## Calculated surface energy, mean nearest-neighbour distance and density of states near the Fermi level of films that contain aluminium

The table lists the surface energy, mean nearest-neighbour distance and density of states near the Fermi level of 13 films that contain aluminium. All values were calculated with LDA in Quantum ESPRESSO 7.5.

<table>
<tr><th>crystal</th><th>crystal structure</th><th>film</th><th>surface energy (J/m²)</th><th>mean nearest-neighbour distance (Å)</th><th>DOS within 0.2 eV of the Fermi level (states/eV per atom)</th></tr>
<tr><td>KYAl8(010)</td><td>C2/m</td><td>8.6 Å</td><td>0.94</td><td>2.73</td><td>0.4</td></tr>
<tr><td>Zr2AlC(11-20)</td><td>P6_3/mmc</td><td>6.5 Å</td><td>2.22</td><td>2.27</td><td>0.7</td></tr>
<tr><td>Al2CoRu(001)</td><td>P2_1</td><td>9.3 Å</td><td>2.64</td><td>2.40</td><td>1.1</td></tr>
<tr><td>AlRu(110)</td><td>CsCl type</td><td>12.5 Å</td><td>2.63</td><td>2.55</td><td>0.9</td></tr>
<tr><td>AlCoW(0001)</td><td>P3_112</td><td>6.4 Å</td><td>2.09</td><td>2.43</td><td>0.6</td></tr>
<tr><td>Al2Cu(100)</td><td>I4/mcm</td><td>5.9 Å</td><td>1.54</td><td>2.46</td><td>0.4</td></tr>
<tr><td>AlCo(110)</td><td>CsCl type</td><td>5.9 Å</td><td>2.58</td><td>2.39</td><td>0.8</td></tr>
<tr><td>TiAl2(001)</td><td>I4_1/amd</td><td>6.0 Å</td><td>1.84</td><td>2.69</td><td>0.4</td></tr>
<tr><td>Al2Ru(110)</td><td>antifluorite</td><td>8.2 Å</td><td>1.77</td><td>2.46</td><td>0.6</td></tr>
<tr><td>AlCo2Pb2(10-10)</td><td>P-3m1</td><td>3.5 Å</td><td>1.55</td><td>2.43</td><td>1.4</td></tr>
<tr><td>TaAl2Ni(100)</td><td>I-4m2</td><td>5.6 Å</td><td>2.23</td><td>2.57</td><td>0.7</td></tr>
<tr><td>LaAlGe(110)</td><td>I4_1md</td><td>7.6 Å</td><td>1.20</td><td>2.66</td><td>0.5</td></tr>
<tr><td>VAlFeCo(110)</td><td>F-43m</td><td>7.9 Å</td><td>2.65</td><td>2.32</td><td>0.8</td></tr>
</table>

In most cases, a higher density of states near the Fermi level goes with a higher surface energy. The trend does not hold for AlCo2Pb2(10-10) relative to TaAl2Ni(100). The density of states near the Fermi level is higher for AlCo2Pb2(10-10) (1.4 states/eV per atom) than for TaAl2Ni(100) (0.7 states/eV per atom). The surface energy of AlCo2Pb2(10-10) (1.55 J/m²) is nonetheless lower than that of TaAl2Ni(100) (2.23 J/m²). The mean density of states near the Fermi level is 0.9 states/eV per atom over the 5 crystals that contain cobalt. Over all other crystals it is 0.6 states/eV per atom.